**Table of lattice parameter a and density of states near the Fermi level for crystals with the cubic Laves structure**

This table holds calculated values for 7 crystals with the cubic Laves structure. It gives their lattice parameter a and density of states near the Fermi level. rev-vdW-DF2 in CP2K 2026.2 was used.

```json
[
  {"crystal": "BaAl2", "a (Å)": 8.5450, "DOS within 0.2 eV of the Fermi level (states/eV per atom)": 0.573},
  {"crystal": "BaPt2", "a (Å)": 8.0419, "DOS within 0.2 eV of the Fermi level (states/eV per atom)": 0.619},
  {"crystal": "CaAl2", "a (Å)": 8.0039, "DOS within 0.2 eV of the Fermi level (states/eV per atom)": 0.474},
  {"crystal": "YAl2", "a (Å)": 7.8638, "DOS within 0.2 eV of the Fermi level (states/eV per atom)": 0.624},
  {"crystal": "LuAl2", "a (Å)": 7.7007, "DOS within 0.2 eV of the Fermi level (states/eV per atom)": 0.612},
  {"crystal": "CaPt2", "a (Å)": 7.6766, "DOS within 0.2 eV of the Fermi level (states/eV per atom)": 0.707},
  {"crystal": "YPt2", "a (Å)": 7.6606, "DOS within 0.2 eV of the Fermi level (states/eV per atom)": 0.572}
]
```

The lattice parameter a ranges from 7.6606 Å for YPt2 to 8.5450 Å for BaAl2. The density of states near the Fermi level and the lattice parameter a show no clear relation in this table.